### Calculated formation energy, elastic constant C33 and mean nearest-neighbour distance for crystals of space group P4/nmm

For 15 crystals of space group P4/nmm, the formation energy, elastic constant C33 and mean nearest-neighbour distance were calculated with r2SCAN using the unnamed code, and the results are given below. The column for mean atomic mass was derived from the chemical formula, not calculated.

\begin{tabular}{lrrrr}
\hline
crystal & formation energy (eV/atom) & mean atomic mass (u) & C33 (GPa) & mean nearest-neighbour distance (Å) \\
\hline
RbMgBi & -0.619 & 106.3 & 28.6 & 3.26 \\
VSiGe & -0.219 & 50.6 & 333.0 & 2.57 \\
TaPO5 & -2.791 & 41.7 & 185.6 & 1.61 \\
HfTiC2 & -1.039 & 62.6 & 520.1 & 2.17 \\
KMgBi & -0.626 & 90.8 & 33.9 & 3.22 \\
LaRuC & -0.106 & 84.0 & 71.1 & 2.42 \\
NaLiTe & -1.175 & 52.5 & 42.6 & 2.92 \\
NbPO5 & -2.692 & 29.1 & 114.5 & 1.59 \\
BaSrHfTiO6 & -3.513 & 54.7 & 345.2 & 2.16 \\
BaGa2 & -0.519 & 92.3 & 32.4 & 2.95 \\
NaZnGe & -0.130 & 53.7 & 53.3 & 2.74 \\
TaRuGe & -0.325 & 118.2 & 407.4 & 2.61 \\
LiMgBi & -0.451 & 80.1 & 65.1 & 2.89 \\
MoO3 & -2.041 & 36.0 & 81.6 & 1.79 \\
NaAgTe & -0.658 & 86.2 & 49.1 & 3.01 \\
\hline
\end{tabular}

- A higher elastic constant C33 generally went together with a smaller mean nearest-neighbour distance.
- TaRuGe was an exception when compared with MoO3. Its elastic constant C33 was higher, 407.4 GPa against 81.6 GPa, and yet its mean nearest-neighbour distance was larger, 2.61 Å against 1.79 Å.
- The highest elastic constant C33 was found for HfTiC2, at 520.1 GPa. The lowest elastic constant C33 belonged to RbMgBi, at 28.6 GPa.
- Of the entries, 3 contain magnesium. Their mean elastic constant C33 was 42.5 GPa, compared with 186.3 GPa for the others.